Lattice parameter a and density of states near the Fermi level for a set of crystals of the WC type

For 18 crystals of the WC type we calculated the lattice parameter a and density of states near the Fermi level with LDA, running GPAW, and the results are summarised below. Unlike the other columns, the mean atomic mass comes straight from the formula rather than from the calculations.

```json
[
  {"crystal": "CuMo", "mean atomic mass (u)": 80, "a (Å)": 2.62, "DOS within 0.2 eV of the Fermi level (states/eV per atom)": 0.7},
  {"crystal": "ZnAg", "mean atomic mass (u)": 87, "a (Å)": 2.82, "DOS within 0.2 eV of the Fermi level (states/eV per atom)": 0.3},
  {"crystal": "VS", "mean atomic mass (u)": 42, "a (Å)": 3.09, "DOS within 0.2 eV of the Fermi level (states/eV per atom)": 0.7},
  {"crystal": "AlMo", "mean atomic mass (u)": 61, "a (Å)": 2.80, "DOS within 0.2 eV of the Fermi level (states/eV per atom)": 0.6},
  {"crystal": "NbN", "mean atomic mass (u)": 53, "a (Å)": 2.91, "DOS within 0.2 eV of the Fermi level (states/eV per atom)": 0.1},
  {"crystal": "TaN", "mean atomic mass (u)": 97, "a (Å)": 2.90, "DOS within 0.2 eV of the Fermi level (states/eV per atom)": 0.0},
  {"crystal": "BeAl", "mean atomic mass (u)": 18, "a (Å)": 2.69, "DOS within 0.2 eV of the Fermi level (states/eV per atom)": 0.4},
  {"crystal": "IrMo", "mean atomic mass (u)": 144, "a (Å)": 2.73, "DOS within 0.2 eV of the Fermi level (states/eV per atom)": 0.8},
  {"crystal": "MoN", "mean atomic mass (u)": 55, "a (Å)": 2.82, "DOS within 0.2 eV of the Fermi level (states/eV per atom)": 0.5},
  {"crystal": "VSe", "mean atomic mass (u)": 65, "a (Å)": 3.25, "DOS within 0.2 eV of the Fermi level (states/eV per atom)": 0.8},
  {"crystal": "InN", "mean atomic mass (u)": 64, "a (Å)": 3.18, "DOS within 0.2 eV of the Fermi level (states/eV per atom)": 0.2},
  {"crystal": "HfN", "mean atomic mass (u)": 96, "a (Å)": 3.04, "DOS within 0.2 eV of the Fermi level (states/eV per atom)": 0.7},
  {"crystal": "AgPt", "mean atomic mass (u)": 151, "a (Å)": 2.74, "DOS within 0.2 eV of the Fermi level (states/eV per atom)": 0.4},
  {"crystal": "TiS", "mean atomic mass (u)": 40, "a (Å)": 3.20, "DOS within 0.2 eV of the Fermi level (states/eV per atom)": 0.2},
  {"crystal": "RuW", "mean atomic mass (u)": 142, "a (Å)": 2.73, "DOS within 0.2 eV of the Fermi level (states/eV per atom)": 0.8},
  {"crystal": "ZrHf", "mean atomic mass (u)": 135, "a (Å)": 3.13, "DOS within 0.2 eV of the Fermi level (states/eV per atom)": 0.9},
  {"crystal": "TiN", "mean atomic mass (u)": 31, "a (Å)": 2.85, "DOS within 0.2 eV of the Fermi level (states/eV per atom)": 0.9},
  {"crystal": "SiC", "mean atomic mass (u)": 20, "a (Å)": 2.83, "DOS within 0.2 eV of the Fermi level (states/eV per atom)": 0.3}
]
```

Of these crystals, VSe has the largest lattice parameter a, at 3.25 Å, whilst CuMo has the smallest lattice parameter a, at 2.62 Å. In this table there is no clear relation between lattice parameter a and mean atomic mass.